# Gap between filled and empty levels and maximum atomic spin moment across iron-doped crystals

What we had here were 11 iron-doped crystals, and for each of them we calculated the gap between filled and empty levels and maximum atomic spin moment with r2SCAN, using VASP 6.6.1. Before any of this, the crystal structures had been relaxed with PBEsol.

```
crystal    crystal structure                                                                defect  gap between filled and empty levels (eV)  max. spin moment of an atom (μB)
SiGeO4                C222_1                                            Fe-doped, cell of 24 atoms                                      1.17                              3.23
Ga3InN4                 P3m1                                            Fe-doped, cell of 32 atoms                                      0.81                              3.90
LuNbSi2O8              I-4m2                                            Fe-doped, cell of 36 atoms                                      0.58                              1.68
Li2CoCl4                Cmmm                                            Fe-doped, cell of 28 atoms                                      0.26                              3.69
Ta2NiO6             P4_2/mnm                                            Fe-doped, cell of 36 atoms                                      0.14                              3.68
MnMoO4                  P2/c                                            Fe-doped, cell of 24 atoms                                      0.04                              4.28
SnC                   P6_3mc                                            Fe-doped, cell of 32 atoms                                      0.00                              3.20
NiO                     R-3m                                            Fe-doped, cell of 28 atoms                                      0.00                              3.53
MnO                     R-3m  Fe-doped, −3.6% biaxial strain in the (0001) plane, cell of 28 atoms                                      0.00                              4.42
MgZnCd2S4               P3m1                                            Fe-doped, cell of 32 atoms                                      0.00                              3.44
VCr2O6              P4_2/mnm                                            Fe-doped, cell of 36 atoms                                      0.00                              2.38
```

We looked for a link between maximum atomic spin moment and gap between filled and empty levels and, for these crystals, did not find a clear one.